For 7 point defects in crystals that contain titanium, the density of states near the Fermi level and defect formation energy were calculated with r2SCAN+rVV10 using VASP, and the results are collected in the table below.

```
crystal      crystal structure                                                defect  DOS within 0.4 eV of the Fermi level (states/eV per atom)  defect formation energy (eV)
TiMoTe4                  P-6m2                          Mo vacancy, cell of 23 atoms                                                      0.596                          3.31
TiMoSe2S2                 P3m1                   Mo-on-Ti antisite, cell of 24 atoms                                                      0.321                          1.92
ZrTiSe2S2                P-3m1                          Se vacancy, cell of 23 atoms                                                      0.486                          3.41
TiMo3Te6Se2               P3m1           Se vacancy (next to 3 Mo), cell of 35 atoms                                                      0.346                          3.36
TiMo3Se4S4                Pmm2  Se vacancy (next to 1 Mo and 2 Ti), cell of 23 atoms                                                      0.174                          1.79
TiMnSe3                     Cm                          Ti vacancy, cell of 29 atoms                                                      0.357                          3.16
Ti4ZnPbN2                P-6m2            Ti vacancy (site 1 of 2), cell of 31 atoms                                                      0.563                          3.50
```

At 3.50 eV, the defect formation energy of the Ti vacancy in Ti4ZnPbN2 exceeds that of every other entry, and at 1.79 eV, the defect formation energy of the Se vacancy in TiMo3Se4S4 is below all the rest. As a rule, though not without exceptions, the crystals with a higher density of states near the Fermi level are also those with a higher defect formation energy. One departure from the trend involves the Mo vacancy in TiMoTe4 and the Se vacancy in ZrTiSe2S2. The density of states near the Fermi level is 0.596 states/eV per atom for the Mo vacancy in TiMoTe4 and 0.486 states/eV per atom for the Se vacancy in ZrTiSe2S2, whereas the defect formation energy is 3.31 eV and 3.41 eV respectively, so the defect formation energy of the Mo vacancy in TiMoTe4 is lower despite its higher density of states near the Fermi level.

Defect energies are given for neutral defects, with atoms exchanged with the pure elements.